## On the effective electron mass and minimum direct gap of crystals of three elements

The table below lists the effective electron mass and minimum direct gap of 10 crystals of three elements, as calculated with mBJ in VASP. These calculations were based on structures that had earlier been relaxed with PBE+D3(BJ).

```
crystal  structure  electron mass (mₑ)  minimum direct gap (eV)
SiCO4         Cmmm               0.469                      3.5
CdPbO2      P2_1/m               0.439                      1.8
Al2TeSe        R3m               0.409                      2.1
AuBiCl4       C2/m               0.991                      1.6
Hf2SeS3       P3m1               0.667                      2.0
WMoS4          R3m               0.746                      1.5
Ge2CO2       I-4m2               0.371                      3.1
MgGeO3        P4mm               0.328                      4.3
WMoO4        P-6m2               0.672                      1.5
MgSnO3        P4mm               0.340                      3.1
```

The effective electron mass ranged from 0.328 mₑ for MgGeO3 to 0.991 mₑ for AuBiCl4. The table showed a tendency for the effective electron mass to be smaller in crystals where the minimum direct gap was larger. This tendency did not hold for SiCO4 and Al2TeSe. Although SiCO4 had the larger minimum direct gap (3.5 eV against 2.1 eV), its effective electron mass of 0.469 mₑ was larger than the 0.409 mₑ of Al2TeSe.